**Crystals of space group I4/mcm and their calculated density, maximum zone-centre phonon frequency without LO shift, minimum optical phonon frequency and formation energy**

The table below lists the density, maximum zone-centre phonon frequency without LO shift, minimum optical phonon frequency and formation energy of 15 crystals of space group I4/mcm, which we calculate with PET-MAD-S 1.6 in UPET.

| crystal | density (g/cm³) | max. phonon at Γ, no LO shift (cm⁻¹) | min. optical phonon at Γ (cm⁻¹) | formation energy (eV/atom) |
|---|---|---|---|---|
| Al5Pd | 4.0 | 433.84 | 121.8 | -0.334 |
| Al5Cu | 3.4 | 382.97 | 117.5 | -0.035 |
| Hf2Rh | 13.2 | 221.74 | 67.5 | -0.615 |
| Th2Al | 9.6 | 264.84 | 58.8 | -0.326 |
| Th2Ag | 11.3 | 166.76 | 56.6 | -0.187 |
| KInTe2 | 4.8 | 185.47 | 49.7 | -0.918 |
| NaInTe2 | 5.2 | 188.58 | 48.1 | -0.763 |
| RbInTe2 | 5.1 | 185.04 | 46.0 | -0.924 |
| KHBr2 | 3.0 | 804.61 | 38.9 | -1.236 |
| Th2Sn | 10.6 | 155.59 | 38.2 | -0.541 |
| AlGaSe2 | 4.4 | 420.45 | -48.8 | -0.674 |
| ZnPbSe2 | 7.5 | 224.84 | -50.2 | -0.618 |
| ZnPbTe2 | 7.6 | 189.74 | -55.2 | -0.389 |
| ZnPbS2 | 6.6 | 322.11 | -58.3 | -0.701 |
| RbN3 | 1.6 | 2452.71 | -177.2 | 1.146 |

The density ranges from 1.6 g/cm³ for RbN3 to 13.2 g/cm³ for Hf2Rh. On the whole, the density falls as the maximum zone-centre phonon frequency without LO shift rises, with some exceptions. Th2Al and KInTe2 go against this tendency: Th2Al has the higher maximum zone-centre phonon frequency without LO shift (264.84 cm⁻¹ against 185.47 cm⁻¹), yet its density is higher (9.6 g/cm³ against 4.8 g/cm³). Although Hf2Rh and ZnPbSe2 share almost the same maximum zone-centre phonon frequency without LO shift (221.74 cm⁻¹ and 224.84 cm⁻¹), their density is clearly different, 13.2 g/cm³ and 7.5 g/cm³. The series NaInTe2 5.2 g/cm³, KInTe2 4.8 g/cm³, RbInTe2 5.1 g/cm³ replaces one element by the next one down its group, but the density does not change in one direction throughout. The table lists imaginary phonon frequencies as negative numbers. Any negative value therefore marks a structure that is not stable in this form.